### Table of minimum optical phonon frequency, shear modulus, bulk modulus and mean nearest-neighbour distance for crystals that contain tungsten

The table below lists the minimum optical phonon frequency, shear modulus, bulk modulus and mean nearest-neighbour distance of 13 crystals that contain tungsten, calculated with SevenNet-0 in SevenNet 0.13.0.

```json
[
  {"crystal": "CrW2O9", "structure": "Cmmm", "min. optical phonon at Γ (cm⁻¹)": -458.2, "shear modulus (GPa)": 70.8, "bulk modulus (GPa)": 118.9, "mean nearest-neighbour distance (Å)": 1.894},
  {"crystal": "HfTa2W4N7", "structure": "C2/m", "min. optical phonon at Γ (cm⁻¹)": -143.7, "shear modulus (GPa)": 80.2, "bulk modulus (GPa)": 295.4, "mean nearest-neighbour distance (Å)": 2.122},
  {"crystal": "WTeO6", "structure": "P4/mmm", "min. optical phonon at Γ (cm⁻¹)": -108.0, "shear modulus (GPa)": 115.7, "bulk modulus (GPa)": 177.7, "mean nearest-neighbour distance (Å)": 1.917},
  {"crystal": "TiWO5", "structure": "Pmm2", "min. optical phonon at Γ (cm⁻¹)": 30.1, "shear modulus (GPa)": 60.9, "bulk modulus (GPa)": 151.1, "mean nearest-neighbour distance (Å)": 1.851},
  {"crystal": "WPb2TeO8", "structure": "I-4", "min. optical phonon at Γ (cm⁻¹)": 48.0, "shear modulus (GPa)": 18.4, "bulk modulus (GPa)": 66.1, "mean nearest-neighbour distance (Å)": 1.980},
  {"crystal": "VW3Si5", "structure": "Imm2", "min. optical phonon at Γ (cm⁻¹)": 57.7, "shear modulus (GPa)": 43.0, "bulk modulus (GPa)": 198.4, "mean nearest-neighbour distance (Å)": 2.572},
  {"crystal": "Ta2W2Si5Ge3", "structure": "Pm", "min. optical phonon at Γ (cm⁻¹)": 63.2, "shear modulus (GPa)": 53.3, "bulk modulus (GPa)": 168.7, "mean nearest-neighbour distance (Å)": 2.637},
  {"crystal": "W2Si3Ge", "structure": "Amm2", "min. optical phonon at Γ (cm⁻¹)": 66.6, "shear modulus (GPa)": 57.3, "bulk modulus (GPa)": 191.9, "mean nearest-neighbour distance (Å)": 2.634},
  {"crystal": "HfWN", "structure": "P31m", "min. optical phonon at Γ (cm⁻¹)": 66.8, "shear modulus (GPa)": 70.8, "bulk modulus (GPa)": 260.3, "mean nearest-neighbour distance (Å)": 2.158},
  {"crystal": "W2MoSi3Ge3", "structure": "Cm", "min. optical phonon at Γ (cm⁻¹)": 68.0, "shear modulus (GPa)": 53.8, "bulk modulus (GPa)": 180.5, "mean nearest-neighbour distance (Å)": 2.648},
  {"crystal": "TaW3Si7Ge", "structure": "Imm2", "min. optical phonon at Γ (cm⁻¹)": 74.8, "shear modulus (GPa)": 58.8, "bulk modulus (GPa)": 192.7, "mean nearest-neighbour distance (Å)": 2.616},
  {"crystal": "VW3Si7Ge", "structure": "Imm2", "min. optical phonon at Γ (cm⁻¹)": 75.2, "shear modulus (GPa)": 62.2, "bulk modulus (GPa)": 200.0, "mean nearest-neighbour distance (Å)": 2.581},
  {"crystal": "W2MoSi6", "structure": "Fmmm", "min. optical phonon at Γ (cm⁻¹)": 78.8, "shear modulus (GPa)": 62.4, "bulk modulus (GPa)": 215.4, "mean nearest-neighbour distance (Å)": 2.611}
]
```

On the whole, minimum optical phonon frequency increases along with mean nearest-neighbour distance: where the mean nearest-neighbour distance is larger, the minimum optical phonon frequency is usually higher too. An exception is found for Ta2W2Si5Ge3 and VW3Si7Ge: Ta2W2Si5Ge3 has the larger mean nearest-neighbour distance of the two (2.637 Å against 2.581 Å), yet its minimum optical phonon frequency is lower (63.2 cm⁻¹ against 75.2 cm⁻¹). The smallest mean nearest-neighbour distance is obtained for TiWO5 (1.851 Å) and the largest mean nearest-neighbour distance for W2MoSi3Ge3 (2.648 Å). Although the mean nearest-neighbour distance is nearly equal for CrW2O9 (1.894 Å) and WTeO6 (1.917 Å), their minimum optical phonon frequency differs clearly: -458.2 cm⁻¹ against -108.0 cm⁻¹. A negative entry among the phonon frequencies should be read as an imaginary frequency, which means that the structure is unstable in this form.